**Computed electron affinity, ionisation energy and band gap for a set of sheets that contain sulfur**

The table contains 7 sheets that contain sulfur. For each crystal it shows the electron affinity, ionisation energy and band gap, calculated with HSE06 in VASP. All structures had first been relaxed with r2SCAN+D3(BJ). The properties were then calculated with another method.

```
crystal             form  electron affinity (eV)  ionisation energy (eV)  band gap (eV)
SnS2        single layer                     4.9                   7.385          2.467
In2S3           3 layers                     5.6                   7.286          1.639
Hf2TiS6         2 layers                     5.3                   6.693          1.398
Hf4TiSnS12      2 layers                     5.6                   6.962          1.371
TiZnAs2S8   single layer                     5.2                   6.579          1.357
Hf2TiSe3S3  single layer                     5.1                   6.136          1.030
NbIr2BiS8       2 layers                     5.5                   6.135          0.645
```

Among these crystals, the band gap ranges from 0.645 eV for NbIr2BiS8 to 2.467 eV for SnS2. The table shows a tendency for the ionisation energy to increase with the band gap. Some crystals do not fit this tendency. Compare Hf2TiS6 and Hf4TiSnS12. Hf2TiS6 has the larger band gap, 1.398 eV against 1.371 eV. Its ionisation energy, however, is lower: 6.693 eV against 6.962 eV.